Calculated elastic constant C13, density and Debye temperature of crystals that contain lanthanum

For 14 crystals that contain lanthanum we calculated the elastic constant C13, density and Debye temperature with r2SCAN in VASP 6.6.1. The values are set out in the following table. The mean atomic mass is derived from the formula, not from the calculations. Whether each of these crystals can actually be prepared is not shown by such calculations, and some of them are purely hypothetical.

| crystal | C13 (GPa) | density (g/cm³) | elastic Debye temperature (K) | mean atomic mass (u) |
|---|---|---|---|---|
| KLaTi2O6 (P4/mmm) | 126.8 | 5.13 | 673.0 | 37 |
| LaAlPbO4 (I4mm) | 120.6 | 8.02 | 376.2 | 62 |
| KLaHf2O6 (P4/mmm) | 105.2 | 7.65 | 504.3 | 63 |
| KLaZr2O6 (P4/mmm) | 101.7 | 5.37 | 560.0 | 46 |
| KLaSn2O6 (P4/mmm) | 101.2 | 6.32 | 540.2 | 51 |
| LaN (wurtzite) | 83.3 | 5.81 | 231.3 | 76 |
| LaAu3 (P4/mmm) | 75.8 | 13.42 | 114.5 | 182 |
| LaPd2Sn (P4/mmm) | 73.5 | 9.11 | 166.2 | 118 |
| La2PN (P4/mmm) | 47.3 | 5.68 | 365.5 | 81 |
| LaIn2Sn (P4/mmm) | 38.0 | 7.42 | 212.2 | 122 |
| LaTlS2 (R-3m) | 29.4 | 5.76 | 213.1 | 102 |
| LaTlTe2 (R-3m) | 22.3 | 6.49 | 159.9 | 150 |
| NaLaAsI (P4/mmm) | 12.7 | 4.80 | 242.6 | 91 |
| NaLaBiI (P4/mmm) | 11.2 | 5.76 | 187.5 | 124 |

Broadly, elastic constant C13 and mean atomic mass move in opposite directions: where the elastic constant C13 is higher, the mean atomic mass is usually lower. This does not hold for every pair. LaAu3 has the higher elastic constant C13 (75.8 GPa against 12.7 GPa for NaLaAsI), yet its mean atomic mass is higher: 182 u against 91 u.

Down one group of the periodic table, the elastic constant C13 does not follow a single trend: KLaTi2O6 126.8 GPa, KLaZr2O6 101.7 GPa, KLaHf2O6 105.2 GPa. The 5 crystals that contain oxygen have a mean elastic constant C13 of 111.1 GPa, against 43.7 GPa for the remainder. At the top of the range for elastic constant C13 is KLaTi2O6, with 126.8 GPa. At the bottom is NaLaBiI, with 11.2 GPa.